Calculated defect formation energy and gap between filled and empty levels of nitrogen interstitials

The table collects the calculated defect formation energy and gap between filled and empty levels of 12 nitrogen interstitials, obtained with PBE as implemented in Quantum ESPRESSO 7.5.

```
crystal,crystal structure,defect,defect formation energy (eV),gap between filled and empty levels (eV)
TiO2,P4_2/mnm,"N interstitial, cell of 25 atoms",4.555,0.90
AlB2N3,Cmc2_1,"N interstitial, cell of 49 atoms",4.274,0.88
Li16Nb2N8O,R-3,"N interstitial, cell of 28 atoms",2.027,0.77
Al3InN4,P-43m,"N interstitial, cell of 33 atoms",3.915,0.76
AlGa2N3,P3m1,"N interstitial, cell of 37 atoms",4.179,0.58
AlGaInN3,P3m1,"N interstitial, cell of 37 atoms",3.237,0.46
ZrSi5N8,I-4,"N interstitial, cell of 29 atoms",2.655,0.32
AlN,wurtzite,"N interstitial, cell of 37 atoms",7.648,0.30
Al4GaN5,C2/m,"N interstitial, cell of 31 atoms",4.890,0.04
RuSb2,Pnnm,"N interstitial, cell of 25 atoms",2.921,0.00
GaInN2,P3m1,"N interstitial, cell of 37 atoms",3.141,0.00
YSc5N6,C2/m,"N interstitial, cell of 25 atoms",2.938,0.00
```

No clear relation between gap between filled and empty levels and defect formation energy is apparent in this table.

All defects considered are neutral. Their energies are given for atoms exchanged with the pure elements.